The distance to the site's neighbours and change in volume per atom of point defects in crystals that contain cobalt compared

In the table that follows, each of 11 point defects in crystals that contain cobalt is listed with its distance to the site's neighbours and change in volume per atom, as calculated in UPET with PET-OMat-S.

| crystal | crystal structure | defect | mean distance to neighbours (Å) | change in volume (%) |
|---|---|---|---|---|
| CoSO4 | Cmcm | Cl-doped, cell of 36 atoms | 2.11 | 6.40 |
| FeCoB2 | Pmn2_1 | 25% Al | 2.23 | 1.97 |
| AlCo | P4/mmm | In-doped, −2% biaxial strain in the (001) plane, cell of 32 atoms | 2.54 | 1.79 |
| Co3Ru2Si5 | P4/mmm | Ga-doped, cell of 40 atoms | 2.69 | 1.72 |
| Fe4CoNi3 | Cmmm | 8.33% Pt | 2.58 | 1.70 |
| Co3Sn2S2 | R-3m | Bi-doped, cell of 28 atoms | 2.80 | 1.34 |
| Co2NiRh | Pmm2 | 6.25% Ru | 2.58 | 0.88 |
| Fe5Co4Ni | Cmmm | 10% Mn | 2.47 | 0.57 |
| TiTaCoRu | P4mm | 12.5% Ni | 2.86 | -0.03 |
| CoPtO2 | R-3m | 7.14% N | 1.89 | -0.15 |
| CoRuSi | P-62m | 16.7% Ni | 2.56 | -2.26 |

The change in volume per atom ranges from -2.26 % for CoRuSi with 16.7% Ni up to 6.40 % for Cl-doped CoSO4. In this set of crystals, knowing the distance to the site's neighbours tells us little about the change in volume per atom. Although the distance to the site's neighbours of In-doped AlCo (2.54 Å) is close to that of CoRuSi with 16.7% Ni (2.56 Å), the two crystals differ clearly in change in volume per atom, with 1.79 % and -2.26 %. Averaging the change in volume per atom over the 3 crystals that contain ruthenium gives -0.19 %, compared with 1.81 % for the rest.